Density, volume per atom and minimum optical phonon frequency for a set of crystals of two elements

The density, volume per atom and minimum optical phonon frequency in this table were calculated for 13 crystals of two elements with vdW-DF-cx. The calculations were run in VASP 6.6.1.

| crystal | density (g/cm³) | volume per atom (Å³) | min. optical phonon at Γ (cm⁻¹) |
|---|---|---|---|
| HfB2 (P6/mmm) | 11.26 | 9.839 | 446.73 |
| TiB2 (P6/mmm) | 4.54 | 8.481 | 519.29 |
| MgSe (wurtzite) | 3.25 | 26.413 | 52.97 |
| MoN (WC type) | 9.16 | 9.966 | 507.57 |
| NbN (WC type) | 8.29 | 10.713 | 525.21 |
| VN (WC type) | 6.41 | 8.408 | 578.43 |
| TaN (WC type) | 15.09 | 10.728 | 531.94 |
| SiSe2 (CdI2 type) | 4.83 | 21.323 | 129.04 |
| MgTe (wurtzite) | 3.74 | 33.727 | 35.44 |
| SiO2 (CdI2 type) | 3.44 | 9.672 | 545.12 |
| Ti3Au (Cu3Au type) | 8.68 | 16.282 | 148.42 |
| WSe2 (P6_3/mmc) | 9.37 | 20.198 | 24.14 |
| SiSn (wurtzite) | 4.46 | 27.340 | 41.73 |

Taken as a whole, the table shows a tendency for the minimum optical phonon frequency to be lower in crystals whose volume per atom is larger. For TaN (volume per atom 10.728 Å³, minimum optical phonon frequency 531.94 cm⁻¹) and HfB2 (volume per atom 9.839 Å³, minimum optical phonon frequency 446.73 cm⁻¹), the tendency fails: the larger volume per atom belongs to TaN, yet its minimum optical phonon frequency is higher. Moving one element down its group gives the series VN 578.43 cm⁻¹, NbN 525.21 cm⁻¹, TaN 531.94 cm⁻¹, and along it the minimum optical phonon frequency changes direction.